## Calculated Fermi velocity and density of states near the Fermi level of crystals of the CsCl type

Using Elk 10.4.9, the Fermi velocity and density of states near the Fermi level of 10 crystals of the CsCl type were calculated with PBEsol. The results are set out in the table below. The crystal structures had been relaxed beforehand with another method, r2SCAN. The mean atomic mass needs no calculation of this kind, since it follows from the formula alone.

```
crystal	mean atomic mass (u)	mean Fermi velocity (×10⁵ m/s)	DOS within 0.2 eV of the Fermi level (states/eV per atom)
AlRh	64.95	5.69	0.3
AlNi	42.84	7.28	0.4
SnTe	123.16	7.33	0.7
BaZn	101.36	6.12	0.8
AgW	145.86	3.77	1.3
PtRu	148.07	3.89	1.5
NbPt	143.99	4.46	1.5
TaRu	141.01	3.08	1.5
NbRu	96.99	3.15	1.6
VPt	123.01	2.96	1.8
```

The Fermi velocity ranges from 2.96 ×10⁵ m/s for VPt to 7.33 ×10⁵ m/s for SnTe. Crystals with a higher Fermi velocity mostly have a lower density of states near the Fermi level. The tendency has exceptions. One is SnTe, which has a higher Fermi velocity than AlRh (7.33 ×10⁵ m/s against 5.69 ×10⁵ m/s) but a density of states near the Fermi level of 0.7 states/eV per atom, higher than the 0.3 states/eV per atom of AlRh. Likewise, NbPt and AgW do not follow the pattern. The Fermi velocity of NbPt is higher than that of AgW (4.46 ×10⁵ m/s and 3.77 ×10⁵ m/s respectively), whereas its density of states near the Fermi level is higher (1.5 states/eV per atom against 1.3 states/eV per atom). If we separate the 3 crystals that contain ruthenium from the rest, we find a mean Fermi velocity of 3.37 ×10⁵ m/s for them and of 5.37 ×10⁵ m/s for the others.